Below are calculated values for 11 point defects in crystals that contain silver. The table gives the substitution energy and maximum gap near the Fermi level, computed with PBEsol in Quantum ESPRESSO 7.5.

```
crystal	crystal structure	defect	substitution energy (eV)	max. gap near the Fermi level (eV)
Nb4Ag2O11	R3c	Cl-doped, cell of 34 atoms	4.063	2.0
LiTa2AgO6	R3	Mo-doped, cell of 40 atoms	3.802	1.3
TaAgO3	R-3c	Mo-doped, cell of 40 atoms	3.797	1.1
AgI	wurtzite	Se-doped, cell of 36 atoms	1.248	1.1
Cs2AgSbCl6	Fm-3m	S-doped, cell of 30 atoms	1.794	1.0
Ag3AsS3	R3c	Pb-doped, cell of 28 atoms	-0.146	0.7
GaAgSeS	P-4	Zn-doped, cell of 32 atoms	0.764	0.6
AlGaAg2O4	P-3m1	Sn-doped, cell of 32 atoms	1.907	0.6
Cu7AgO4	P2/m	N-doped, cell of 24 atoms	2.270	0.5
Na3AgO	Pm-3m	Cd-doped, cell of 35 atoms	-0.033	0.3
Ag2O	Cmme	Mg-doped, +1.6% biaxial strain in the (110) plane, cell of 24 atoms	-2.946	0.2
```

Crystals with a larger maximum gap near the Fermi level mostly have a higher substitution energy as well. An exception to the trend: Se-doped AgI has a larger maximum gap near the Fermi level than N-doped Cu7AgO4 (1.1 eV against 0.5 eV), but a lower substitution energy (1.248 eV against 2.270 eV). Of all crystals in the table, Cl-doped Nb4Ag2O11 has the largest maximum gap near the Fermi level and Mg-doped Ag2O the smallest.

All defects here are neutral. The energies refer to exchange of atoms with the pure elements.